### Effective hole mass, band gap, effective electron mass and density of crystals that contain oxygen

For this table I ran GPAW 26.7.0 with LDA on 9 crystals that contain oxygen and took their effective hole mass, band gap, effective electron mass and density from the output.

| crystal | structure | hole mass (mₑ) | band gap (eV) | electron mass (mₑ) | density (g/cm³) |
|---|---|---|---|---|---|
| LaScO3 | P3m1 | 2.0 | 3.6 | 1.007 | 5.856 |
| BaW2PbO8 | I-4 | 2.2 | 3.5 | 1.050 | 7.798 |
| LaAgO2 | R-3m | 1.2 | 2.8 | 0.606 | 6.282 |
| HfSO | P2_13 | 0.6 | 2.6 | 0.847 | 8.577 |
| Bi2O3 | Fd-3m | 2.3 | 2.4 | 0.526 | 9.314 |
| HfSiGeSnO8 | P-1 | 1.5 | 2.3 | 0.371 | 7.127 |
| PbZrO3 | P4mm | 0.5 | 2.1 | 0.319 | 8.281 |
| ZrGe2SnO6 | P4/mmm | 1.5 | 1.4 | 0.281 | 5.847 |
| TiGeO4 | Cmmm | 1.6 | 1.2 | 0.561 | 5.259 |

BaW2PbO8 comes out on top in effective electron mass at 1.050 mₑ, while ZrGe2SnO6 sits at the bottom with 0.281 mₑ. There is a loose tendency for crystals with a larger band gap to have a larger effective electron mass too. An exception I noticed is HfSiGeSnO8: its band gap of 2.3 eV is above the 1.2 eV of TiGeO4, but its effective electron mass, 0.371 mₑ, is smaller than the 0.561 mₑ I get for TiGeO4. For the 3 crystals that contain germanium I get a mean effective electron mass of 0.404 mₑ, against 0.726 mₑ for all the others.

As usual for LDA, the calculated band gaps are likely smaller than the measured ones. As usual for LDA, the volumes are likely slightly smaller than measured and the densities slightly too high.